Calculated mean nearest-neighbour distance, shear modulus and elastic constant C33 of crystals of space group R3m that contain carbon

This table holds calculated mean nearest-neighbour distance, shear modulus and elastic constant C33 for 8 crystals of space group R3m that contain carbon. The calculations were done in UPET at the PET-MAD-S 1.6 level.

| crystal | mean nearest-neighbour distance (Å) | shear modulus (GPa) | C33 (GPa) |
|---|---|---|---|
| Si8GeSnC10 | 1.8974 | 157 | 486.36 |
| ZrHf4CN4 | 2.2690 | 142 | 360.88 |
| HfNb4C2N3 | 2.2125 | 119 | 376.47 |
| TaSiC2 | 1.9520 | 107 | 413.04 |
| TiMoSiC | 2.2352 | 100 | 351.38 |
| TiAlWC | 2.2689 | 93 | 293.08 |
| Ga2CS | 2.0644 | 58 | 154.03 |
| Ge2Sn3PbC2 | 2.3252 | 16 | 54.62 |

Crystals with a higher elastic constant C33 mostly have a higher shear modulus as well. One exception is TaSiC2. Its elastic constant C33 is higher than that of ZrHf4CN4 (413.04 GPa against 360.88 GPa), and still its shear modulus, at 107 GPa, is lower than that of ZrHf4CN4, at 142 GPa. Averaged over the 3 crystals that contain silicon, the elastic constant C33 is 416.93 GPa. The remaining crystals give a mean of 247.82 GPa. The highest elastic constant C33 in the table belongs to Si8GeSnC10, at 486.36 GPa. The lowest belongs to Ge2Sn3PbC2, at 54.62 GPa.